### Films with (001) faces and their mean nearest-neighbour distance, ionisation energy and electron affinity

We ran PBE calculations in CP2K 2026.2 on 10 films with (001) faces, and what you see in the table are the resulting mean nearest-neighbour distance, ionisation energy and electron affinity.

| crystal | crystal structure | film | mean nearest-neighbour distance (Å) | ionisation energy (eV) | electron affinity (eV) |
|---|---|---|---|---|---|
| HfO2(001) | P2_1/c | 10.3 Å | 1.9995 | 7.113 | 3.262 |
| TaNO(001) | P2_1/c | 10.3 Å | 1.9589 | 6.979 | 5.089 |
| GeO2(001) | rutile | 4.3 Å | 1.7994 | 6.947 | 6.423 |
| CaBr2(001) | – | 11 Å, Ca at the surface | 2.8500 | 6.368 | 2.298 |
| RbF(001) | rock salt | 11.5 Å | 2.8192 | 5.611 | 0.704 |
| Cs2CdF4(001) | I4/mmm | 14.9 Å | 2.5119 | 5.502 | 1.526 |
| SrSnO3(001) | Pnma | 5.8 Å | 2.1077 | 5.267 | 3.374 |
| AlN(001) | rock salt | 6.1 Å | 2.0186 | 4.853 | 1.421 |
| PbSe(001) | rock salt | 18.6 Å | 2.9314 | 4.550 | 3.646 |
| SnTe(001) | rock salt | 19.2 Å | 3.0348 | 4.298 | 3.800 |

A crystal with a higher ionisation energy here usually has a smaller mean nearest-neighbour distance, though it isn't a strict rule. If you compare CaBr2(001) with AlN(001), it goes against the trend. CaBr2(001) has the higher ionisation energy (6.368 eV against 4.853 eV), and still its mean nearest-neighbour distance (2.8500 Å) is larger than that of AlN(001) (2.0186 Å).